## Log entry: formation energy, density and mean nearest-neighbour distance of crystals of space group Cmmm

I calculated the formation energy, density and mean nearest-neighbour distance of 16 crystals of space group Cmmm with r2SCAN+D3(BJ) in VASP 6.6.1, and the table below lists the results. The mean atomic mass is fixed by the formula, so it is not part of the calculated results.

| crystal | mean atomic mass (u) | formation energy (eV/atom) | density (g/cm³) | mean nearest-neighbour distance (Å) |
|---|---|---|---|---|
| AuBiH4 | 68.3 | 0.4819 | 9.0 | 1.854 |
| SiC | 20.0 | 0.2560 | 2.3 | 1.620 |
| Ga2CdBi2 | 134.0 | 0.2174 | 8.5 | 2.856 |
| Ga2CdPb2 | 133.3 | 0.1983 | 8.8 | 2.877 |
| AlAu | 112.0 | -0.2673 | 11.3 | 2.641 |
| AuBiCl4 | 91.3 | -0.7408 | 5.3 | 2.673 |
| VI2Cl2 | 75.1 | -1.0943 | 4.3 | 2.430 |
| GaAlN2 | 31.2 | -1.1737 | 4.6 | 1.885 |
| Mg3PbSe2S2 | 62.8 | -1.2918 | 4.9 | 2.678 |
| AuAsF4 | 58.0 | -1.3390 | 6.0 | 2.098 |
| AuSbF4 | 65.8 | -1.5559 | 6.1 | 2.216 |
| AuBiF4 | 80.3 | -1.6667 | 7.2 | 2.284 |
| InAuF4 | 64.6 | -1.8630 | 6.4 | 2.133 |
| Ba4SnPbO8 | 71.7 | -2.5126 | 7.0 | 2.231 |
| AlAuF4 | 50.0 | -2.5907 | 6.0 | 1.900 |
| NbGaF8 | 31.5 | -3.0596 | 4.3 | 1.856 |

- Where the mean atomic mass is higher, the density is usually higher too. The rule is not strict.
- Compare VI2Cl2 and AuAsF4. The mean atomic mass of VI2Cl2 is higher (75.1 u against 58.0 u), and still its density is lower (4.3 g/cm³ against 6.0 g/cm³).
- Although the atoms of VI2Cl2 are heavier than those of AuAsF4, it comes out less dense, because each atom occupies 28.8 Å³ while in AuAsF4 it is 16.0 Å³.
- AuBiCl4 and AuBiH4 also go against the trend. AuBiCl4 has the higher mean atomic mass of the two (91.3 u against 68.3 u), but its density is lower than that of AuBiH4 (5.3 g/cm³ against 9.0 g/cm³).
- Why is AuBiCl4 less dense than AuBiH4 despite the heavier atoms? Its volume per atom is larger: 28.5 Å³ compared with 12.6 Å³. That accounts for it.
- Going down the group in the series AuAsF4 6.0 g/cm³, AuSbF4 6.1 g/cm³, AuBiF4 7.2 g/cm³, the density rises at each step.
- The density of AlAu, 11.3 g/cm³, is the highest density here, while that of SiC, 2.3 g/cm³, is the lowest density.